# Calculated density, band gap and lattice parameter a for crystals of space group P6_222

The density, band gap and lattice parameter a tabulated here were calculated for 8 crystals of space group P6_222. The calculations used AM05 and were run in VASP.

| crystal | density (g/cm³) | band gap (eV) | a (Å) |
|---|---|---|---|
| CO2 | 3.003 | 6.19 | 4.26 |
| SiO2 | 2.391 | 5.70 | 5.09 |
| GeO2 | 3.515 | 3.30 | 5.39 |
| SnO2 | 3.656 | 1.99 | 6.00 |
| TaAl2 | 7.915 | 0.00 | 4.97 |
| WC2 | 13.334 | 0.00 | 4.06 |
| MoPb2 | 13.210 | 0.00 | 5.42 |
| MoC2 | 7.831 | 0.00 | 4.04 |

Taken as a whole, the table suggests that a lower density usually accompanies a larger band gap. CO2 and SiO2 illustrate an exception: the band gap of CO2 (6.19 eV) is larger than that of SiO2 (5.70 eV), but the density of CO2 (3.003 g/cm³) is higher than that of SiO2 (2.391 g/cm³). In terms of density, WC2 (13.334 g/cm³) and SiO2 (2.391 g/cm³) mark the two ends of the range.